Table of distance to the site's neighbours, substitution energy and change in volume per atom for point defects in crystals that contain copper

The table holds distance to the site's neighbours, substitution energy and change in volume per atom for 14 point defects in crystals that contain copper. The values come from PBEsol calculations run in VASP.

```
crystal    crystal structure                      defect  mean distance to neighbours (Å)  substitution energy (eV)  change in volume (%)
GaCuO2              P6_3/mmc  Ti-doped, cell of 32 atoms                             2.02                    −1.877                   1.2
Cu3SbS4                I-42m  Si-doped, cell of 32 atoms                             2.18                    −1.714                  −2.8
NiCu2               fluorite  Al-doped, cell of 24 atoms                             2.41                    −0.799                   1.9
CuAu2                  P-3m1  Zn-doped, cell of 27 atoms                             2.77                    −0.352                  −0.8
Na2CuP                  Cmcm  Se-doped, cell of 32 atoms                             2.34                    −0.328                   0.4
CuPt                    R-3m  Zn-doped, cell of 32 atoms                             2.65                    −0.187                  −0.4
CaCuSb              P6_3/mmc  Te-doped, cell of 24 atoms                             2.59                     0.074                  −0.1
Cu                       fcc  Hf-doped, cell of 27 atoms                             2.60                     0.352                   3.5
InCu3O2                 R-3m  Hg-doped, cell of 24 atoms                             2.80                     0.385                   0.6
Cu2ZnSnS4              I-42m  Mn-doped, cell of 32 atoms                             2.34                     0.417                   1.6
CuP2                  P2_1/c  Ag-doped, cell of 24 atoms                             2.49                     0.542                   2.1
RbCuO                 I4/mmm  Ag-doped, cell of 36 atoms                             2.05                     0.548                   0.9
Al2CuRh               P4/mmm  Zn-doped, cell of 32 atoms                             2.59                     0.626                  −0.1
AlCuTeS           I2_12_12_1  Co-doped, cell of 32 atoms                             2.35                     1.769                  −1.4
```

Of all entries, Co-doped AlCuTeS has the highest substitution energy, at 1.769 eV, and Ti-doped GaCuO2 the lowest, at −1.877 eV. Distance to the site's neighbours does not follow substitution energy in any clear way across these crystals. All defects here are neutral. Energies are given for atom exchange with the pure elements.